The density and volume per atom of crystals of four elements

The table covers 10 crystals of four elements. Its columns give the density and volume per atom, as calculated with PET-OMat-S in UPET.

```
crystal      structure  density (g/cm³)  volume per atom (Å³)
Li4SiGeO6           Cm            2.947                  10.5
V3Ga2Ni3N2       P-4m2            7.140                  11.5
Ca2MgMoO6         I4/m            4.147                  11.9
ZrSnPb2O6         Amm2            8.145                  14.7
Zr4Al2CN         P-31m            5.433                  17.0
CaGaGeH           P3m1            4.270                  17.8
MgTiIn2S6           R3            3.877                  21.2
SrZrPd2Sb2         R3m            7.038                  25.0
Sr3HfSn2S9        Cmmm            4.228                  25.3
Mg4SiSn3As8       P3m1            4.052                  27.7
```

The density ranges from 2.947 g/cm³ for Li4SiGeO6 to 8.145 g/cm³ for ZrSnPb2O6. Knowing the volume per atom of a crystal in this table says little about its density.

To obtain the density, divide the mean atomic mass by the volume per atom. For mass in u and volume in Å³, a factor of 1.6605 converts the result to g/cm³. The mean density is 6.872 g/cm³ for the 3 crystals that contain zirconium. It is 4.380 g/cm³ for the rest. The volume per atom of SrZrPd2Sb2 and Sr3HfSn2S9 is nearly the same (25.0 Å³ and 25.3 Å³). Their density values, 7.038 g/cm³ and 4.228 g/cm³, are clearly apart.